Crystals that contain cadmium: band gap and formation energy

The following table gives calculated values of band gap and formation energy for 11 crystals that contain cadmium. All calculations used PBE+D3(BJ) and were run in VASP.

| crystal | structure | band gap (eV) | formation energy (eV/atom) |
|---|---|---|---|
| CdH2O2 | Cm | 1.694 | -1.09 |
| HfCdCl6 | R3 | 3.669 | -1.66 |
| CaZn2CdBr8 | P-1 | 2.891 | -1.32 |
| CdSnSb2 | I-42d | 0.000 | 0.04 |
| CdHgPF | P-6m2 | 0.000 | -0.63 |
| ZnCdSn2O4 | P4/mmm | 0.000 | -0.95 |
| ZnCdAs2S6 | C2 | 1.551 | -0.30 |
| Mg3CdO4 | P-43m | 2.099 | -2.27 |
| ZnBe10CdO12 | P1 | 3.309 | -2.40 |
| Cd3HgS4 | Pm | 0.696 | -0.55 |
| CdS | wurtzite | 1.191 | -0.67 |

A higher formation energy mostly goes with a smaller band gap in this table. An exception: ZnCdAs2S6 has a higher formation energy than ZnCdSn2O4 (-0.30 eV/atom and -0.95 eV/atom), but the band gap of ZnCdAs2S6, 1.551 eV, is larger than that of ZnCdSn2O4, 0.000 eV.

Calculations of this kind do not show whether all of these crystals can be made. Some of them exist only on paper.